Included here are 8 crystals of two elements, each with its transverse speed of sound and longitudinal speed of sound. The calculations were carried out in SIESTA 5.4.2 at the LDA level.

```json
[
  {"crystal": "WO3 (ReO3 type)", "transverse speed of sound (km/s)": 4.4, "longitudinal speed of sound (km/s)": 7.9},
  {"crystal": "Li2Se (antifluorite)", "transverse speed of sound (km/s)": 3.1, "longitudinal speed of sound (km/s)": 5.0},
  {"crystal": "Na3P (P6_3/mmc)", "transverse speed of sound (km/s)": 3.1, "longitudinal speed of sound (km/s)": 5.3},
  {"crystal": "InP (rock salt)", "transverse speed of sound (km/s)": 2.6, "longitudinal speed of sound (km/s)": 4.8},
  {"crystal": "BiO2 (C2/c)", "transverse speed of sound (km/s)": 2.4, "longitudinal speed of sound (km/s)": 4.5},
  {"crystal": "HgSe (rock salt)", "transverse speed of sound (km/s)": 1.6, "longitudinal speed of sound (km/s)": 3.5},
  {"crystal": "AuPd (P4/mmm)", "transverse speed of sound (km/s)": 1.6, "longitudinal speed of sound (km/s)": 4.0},
  {"crystal": "Ga2Pd (antifluorite)", "transverse speed of sound (km/s)": 1.5, "longitudinal speed of sound (km/s)": 4.2}
]
```

In most cases, the entries with a higher transverse speed of sound are also those with a higher longitudinal speed of sound. The trend does not hold for HgSe and Ga2Pd. Although HgSe has the higher transverse speed of sound of the two (1.6 km/s versus 1.5 km/s), its longitudinal speed of sound of 3.5 km/s is lower than that of Ga2Pd (4.2 km/s). The values of longitudinal speed of sound span from 3.5 km/s (HgSe) up to 7.9 km/s (WO3).